**Calculated ionisation energy, minimum direct gap and electron affinity of films that contain germanium**

We start from a table of 9 films that contain germanium. For each one it gives the ionisation energy, minimum direct gap and electron affinity, as calculated with RPBE in VASP. These calculations start from structures that had already been relaxed with PBEsol.

```
crystal         crystal structure                    film  ionisation energy (eV)  minimum direct gap (eV)  electron affinity (eV)
Hf3Ge2O10(001)                  –  8 Å, Ge at the surface                   6.866                     2.67                    4.20
Si3Ge(11-20)                  R3m         5.8 Å, H-capped                   4.752                     1.54                    3.21
GeS2(110)                   I-42d                   9.8 Å                   6.575                     2.08                    4.50
PtGeO3(010)                    Cc                  17.6 Å                   5.630                     0.47                    5.18
Ge3Sn(11-20)                  R3m         8.3 Å, H-capped                   4.407                     0.99                    3.57
SiGeSn2(11-20)                R3m         4.3 Å, H-capped                   4.864                     2.02                    3.07
TiGe2O6(001)                   C2                   5.8 Å                   7.104                     2.46                    4.65
GeO2(100)                P4_2/mnm                  11.1 Å                   8.266                     2.11                    6.15
SiGeO4(001)                  P2_1                  21.1 Å                   7.915                     2.77                    5.15
```

In this set, no crystal has a minimum direct gap above that of SiGeO4(001) (2.77 eV), and none has one below that of PtGeO3(010) (0.47 eV). On the whole, a higher ionisation energy goes with a larger minimum direct gap in this table. Check PtGeO3(010) and Si3Ge(11-20) for yourself. PtGeO3(010) has the higher ionisation energy (5.630 eV, against 4.752 eV for Si3Ge(11-20)), yet its minimum direct gap (0.47 eV) is smaller than that of Si3Ge(11-20) (1.54 eV).